Below are 6 elemental crystals with their volume per atom and density, as calculated using the unnamed code with r2SCAN.

| crystal | volume per atom (Å³) | density (g/cm³) |
|---|---|---|
| Os (R-3m) | 14.05 | 22.49 |
| Mg (Pm-3m) | 26.83 | 1.50 |
| Te (Pmc2_1) | 32.72 | 6.48 |
| Cd (P6/mmm) | 24.25 | 7.70 |
| Si (P6_3/mmc) | 20.16 | 2.31 |
| Ru (P3_121) | 15.62 | 10.75 |

Density and volume per atom tend to move in opposite directions here, with some exceptions. One exception: Te has the higher density (6.48 g/cm³ against 1.50 g/cm³ for Mg), yet its volume per atom (32.72 Å³) is larger than that of Mg (26.83 Å³). Although Te takes up more volume per atom than Mg, its mean atomic mass of 127.6 u, against 24.3 u, is what makes it the denser of the two. Volume per atom ranges from 14.05 Å³ for Os up to 32.72 Å³ for Te.